Formation energy and band gap for a set of crystals of space group I-4

The table below gives the formation energy and band gap of 9 crystals of space group I-4, calculated with r2SCAN in VASP.

\begin{tabular}{lrr}
\hline
crystal & formation energy (eV/atom) & band gap (eV) \\
\hline
Ba2WTeO8 & -2.415 & 3.8 \\
MgCuAgSiSe4 & -0.619 & 1.1 \\
CdCu2GeTe4 & -0.220 & 0.0 \\
ZnAgPO4 & -1.814 & 2.1 \\
SiSnPb2P4 & 0.022 & 0.2 \\
SiSnPb2Sb4 & 0.196 & 0.0 \\
NaLaZrHfO6 & -3.552 & 4.4 \\
SrMgZrSnO6 & -2.828 & 4.0 \\
SiSnPb2As4 & 0.008 & 0.3 \\
\hline
\end{tabular}

Crystals with a higher formation energy tend, on the whole, to have a smaller band gap. For SiSnPb2P4 and CdCu2GeTe4 the tendency is reversed. The formation energy is 0.022 eV/atom for SiSnPb2P4 and -0.220 eV/atom for CdCu2GeTe4, while the band gap is 0.2 eV and 0.0 eV, so that the band gap of SiSnPb2P4 is larger despite its higher formation energy. Down the group, the formation energy does not change monotonically, as the series SiSnPb2P4 0.022 eV/atom, SiSnPb2As4 0.008 eV/atom, SiSnPb2Sb4 0.196 eV/atom shows.